For 12 point defects in crystals that contain manganese I calculated the density of states near the Fermi level and maximum atomic spin moment with LDA in GPAW 26.7.0. The results are in the table that follows. Before these calculations, all structures had been relaxed with PBEsol.

| crystal | crystal structure | defect | DOS within 0.4 eV of the Fermi level (states/eV per atom) | max. spin moment of an atom (μB) |
|---|---|---|---|---|
| Mn2AlB2 | Cmmm | 25% C | 0.694 | 0.7 |
| MnInH3 | R3m | 25% Fe | 0.421 | 0.7 |
| MnAlIn | Fmmm | 25% Ge | 0.684 | 1.5 |
| MnB2 | P6/mmm | B vacancy, cell of 23 atoms | 0.389 | 1.9 |
| Mn3Si | Fm-3m | 16.7% Co | 0.791 | 2.1 |
| MnAg2SiO4 | P-3m1 | 25% Pb, +3% biaxial strain in the (0001) plane | 0.253 | 2.6 |
| MnCo2Sn | Heusler | 25% Ga | 0.558 | 3.1 |
| BaMn2Sb2 | I4/mmm | 25% Mo | 0.797 | 3.2 |
| MnPtSn | half-Heusler | 25% Ir | 0.666 | 3.3 |
| LiMnAs | P4/nmm | As vacancy, cell of 23 atoms | 0.395 | 3.3 |
| MnPt3 | Cu3Au type | 25% Co | 1.079 | 3.5 |
| Li2MnFeO4 | Pmm2 | 25% Mg | 0.448 | 3.6 |

I find the highest density of states near the Fermi level for MnPt3 with 25% Co, 1.079 states/eV per atom, and the lowest density of states near the Fermi level for MnAg2SiO4 with 25% Pb, 0.253 states/eV per atom. Comparing maximum atomic spin moment with density of states near the Fermi level across these crystals gives no recognisable trend.